The densities of states near the Fermi level of 8 crystals of space group I4/mmm were determined by SCAN calculations in GPAW and are presented below. Structural relaxation preceded the present calculations and was carried out with r2SCAN. Unlike the other columns, the mean atomic mass is determined by the formula alone and not by the calculations.

```
crystal   DOS within 0.2 eV of the Fermi level (states/eV per atom)  mean atomic mass (u)
Al2Cu                                                          0.34                    39
LaB2                                                           0.52                    54
LaC2                                                           0.32                    54
LaSi2                                                          0.38                    65
BaBe2Sb2                                                       0.06                    80
WSi2                                                           0.06                    80
CaPd2As2                                                       0.37                    81
LaPd2Ge2                                                       0.52                    99
```

Averaged over the 4 crystals that contain lanthanum, the density of states near the Fermi level is 0.43 states/eV per atom. The other crystals average 0.21 states/eV per atom. No consistent trend connects the density of states near the Fermi level with the mean atomic mass in the present data.